Computed density, formation energy and volume per atom for a set of crystals that contain germanium

Using GPAW with r2SCAN, we calculated the density, formation energy and volume per atom of 15 crystals that contain germanium. The table summarizes the values.

```json
[
  {"crystal": "GeS", "structure": "zinc blende", "density (g/cm³)": 3.2, "formation energy (eV/atom)": 0.1421, "volume per atom (Å³)": 27.498},
  {"crystal": "Si7Ge5", "structure": "Cm", "density (g/cm³)": 3.6, "formation energy (eV/atom)": 0.4229, "volume per atom (Å³)": 21.236},
  {"crystal": "NaBe2Ge2", "structure": "P4/nmm", "density (g/cm³)": 4.0, "formation energy (eV/atom)": 0.0383, "volume per atom (Å³)": 15.434},
  {"crystal": "Si2Ge3Sn", "structure": "Cm", "density (g/cm³)": 4.6, "formation energy (eV/atom)": 0.0636, "volume per atom (Å³)": 23.632},
  {"crystal": "Si7Ge3Pb2", "structure": "Cm", "density (g/cm³)": 4.9, "formation energy (eV/atom)": 0.1951, "volume per atom (Å³)": 23.360},
  {"crystal": "HfSi5Ge6", "structure": "Cm", "density (g/cm³)": 4.9, "formation energy (eV/atom)": 0.1368, "volume per atom (Å³)": 21.218},
  {"crystal": "Ti3MoSi3Ge", "structure": "Pmm2", "density (g/cm³)": 5.6, "formation energy (eV/atom)": -0.3971, "volume per atom (Å³)": 14.781},
  {"crystal": "Ti2SiGe3", "structure": "C2", "density (g/cm³)": 6.2, "formation energy (eV/atom)": -0.4176, "volume per atom (Å³)": 15.342},
  {"crystal": "Ge4SnPb", "structure": "P3m1", "density (g/cm³)": 6.2, "formation energy (eV/atom)": 0.1258, "volume per atom (Å³)": 27.676},
  {"crystal": "GeSn3O8", "structure": "Pmmm", "density (g/cm³)": 6.8, "formation energy (eV/atom)": -1.8171, "volume per atom (Å³)": 11.358},
  {"crystal": "TiMoGe4", "structure": "P2/c", "density (g/cm³)": 7.8, "formation energy (eV/atom)": -0.2150, "volume per atom (Å³)": 15.466},
  {"crystal": "ZnPtGe2", "structure": "P-3m1", "density (g/cm³)": 9.4, "formation energy (eV/atom)": -0.1843, "volume per atom (Å³)": 17.844},
  {"crystal": "InAuGe", "structure": "half-Heusler", "density (g/cm³)": 9.6, "formation energy (eV/atom)": 0.0967, "volume per atom (Å³)": 22.187},
  {"crystal": "TaWSi3Ge", "structure": "Cm", "density (g/cm³)": 10.0, "formation energy (eV/atom)": -0.2524, "volume per atom (Å³)": 14.394},
  {"crystal": "W3Si4Ge2", "structure": "C2/m", "density (g/cm³)": 10.7, "formation energy (eV/atom)": -0.1462, "volume per atom (Å³)": 14.008}
]
```

In most cases, a larger volume per atom goes together with a higher formation energy. Compare Ge4SnPb and Si7Ge5: the volume per atom is larger for Ge4SnPb (27.676 Å³ as opposed to 21.236 Å³), yet the formation energy of Ge4SnPb is lower, at 0.1258 eV/atom against 0.4229 eV/atom. The 3 crystals that contain titanium have a mean volume per atom of 15.196 Å³. For the others, the mean is 19.987 Å³.